**Reading a table of minimum direct gaps for crystals that contain lead**

We calculated the minimum direct gaps of 8 crystals that contain lead with LDA, running the calculations in PySCF 2.15.1. The table gathers the results. The geometry of each crystal comes from an earlier relaxation with PBEsol, a separate method. The mean atomic mass is listed for convenience. It is taken from the formula, not from the calculations.

```json
[
  {"crystal": "ZrTiPb2O6", "structure": "P4mm", "mean atomic mass (u)": 65, "minimum direct gap (eV)": 1.992},
  {"crystal": "TlPbI2Br", "structure": "P4/mmm", "mean atomic mass (u)": 149, "minimum direct gap (eV)": 0.859},
  {"crystal": "SiPb2Se4", "structure": "P2_1/c", "mean atomic mass (u)": 108, "minimum direct gap (eV)": 1.378},
  {"crystal": "CsPbI3", "structure": "cubic perovskite", "mean atomic mass (u)": 144, "minimum direct gap (eV)": 0.851},
  {"crystal": "Sn2Pb8Te5Se5", "structure": "Cm", "mean atomic mass (u)": 146, "minimum direct gap (eV)": 0.222},
  {"crystal": "Li2SiPbO4", "structure": "P3_121", "mean atomic mass (u)": 39, "minimum direct gap (eV)": 3.104},
  {"crystal": "CsPbIBr2", "structure": "P4/mmm", "mean atomic mass (u)": 125, "minimum direct gap (eV)": 1.177},
  {"crystal": "Pb2TeSe", "structure": "Pmc2_1", "mean atomic mass (u)": 155, "minimum direct gap (eV)": 0.345}
]
```

The largest minimum direct gap belongs to Li2SiPbO4 (3.104 eV), the smallest to Sn2Pb8Te5Se5 (0.222 eV). Sort the rows by minimum direct gap and the mean atomic mass mostly drops as you go, so a larger minimum direct gap usually means a lower mean atomic mass. The trend breaks for TlPbI2Br and CsPbI3: TlPbI2Br has a larger minimum direct gap (0.859 eV, against 0.851 eV for CsPbI3), but the mean atomic mass of TlPbI2Br is higher, at 149 u against 144 u.